Lattice parameter c, elastic constant C33 and elastic constant C11 of crystals of the CdI2 type

Here are 12 crystals of the CdI2 type, each with its lattice parameter c, elastic constant C33 and elastic constant C11. The numbers come from calculations with PET-OMAD-S, run in UPET 0.3.1.

```
crystal   c (Å)  C33 (GPa)  C11 (GPa)
PdTe2    4.9157         91      131.0
V2B      4.5018        361      336.8
LiCu2    6.3452        160      163.7
SrPb2    4.9393         44       55.8
Ta2C     4.9014        418      422.5
BaPb2    5.1182         37       53.1
SrGe2    5.0716         58       88.7
NaGe2    5.0233         29       85.3
LiAu2    6.7998        143      189.7
SrSi2    5.0020         59      117.0
Al2Mo    2.6876        389      262.6
LiAg2    6.8320        122      134.4
```

The elastic constant C33 spans a range from 29 GPa for NaGe2 to 418 GPa for Ta2C. In most cases, the crystals with the higher elastic constant C33 also show the higher elastic constant C11.

The tendency does not hold for LiCu2 and LiAu2. Of the two, LiCu2 has the higher elastic constant C33, at 160 GPa compared with 143 GPa. But its elastic constant C11 of 163.7 GPa is lower than the 189.7 GPa of LiAu2. In LiCu2 160 GPa, LiAg2 122 GPa, LiAu2 143 GPa, a single element moves down its group. The elastic constant C33 follows no steady trend along the way. Among the crystals, 3 contain strontium. Their mean elastic constant C33 is 54 GPa, compared with 194 GPa for the others.